Computed Debye temperature and formation energy across crystals of three elements

Here you will find 13 crystals of three elements with their Debye temperature and formation energy, each value calculated using MACE-MPA-0 as implemented in MACE 0.3.16.

```
crystal    structure  elastic Debye temperature (K)  formation energy (eV/atom)
MgGa2O4       spinel                         574.01                       -2.29
NbGaO4        P2_1/c                         568.46                       -2.24
Th2ZnN3         Immm                         354.82                       -1.22
ThCo2Si2      I4/mmm                         406.21                       -0.81
Nb2AsP3           Cm                         471.20                       -0.66
VCrB4           Pmma                        1035.59                       -0.55
Ta3C2N           R32                         392.67                       -0.50
W3Mo2Si10       Fmmm                         659.47                       -0.42
Sn5Te4Se      I4/mmm                         188.20                       -0.32
CoNiGe4         R-3m                         318.00                       -0.17
Zr2V3Ni         R-3m                         304.08                       -0.10
NaGaSi        P4/nmm                         278.92                       -0.04
ZnAl3In          P-1                         208.59                        0.11
```

The Debye temperature spans a range from 188.20 K for Sn5Te4Se up to 1035.59 K for VCrB4, which mark the lowest and highest values in the set. By and large, the Debye temperature and the formation energy move in opposite directions here: where the Debye temperature is higher, the formation energy is usually lower. There are exceptions, W3Mo2Si10 among them. Its Debye temperature (659.47 K) is higher than that of Th2ZnN3 (354.82 K), while its formation energy (-0.42 eV/atom) is higher than that of Th2ZnN3 (-1.22 eV/atom).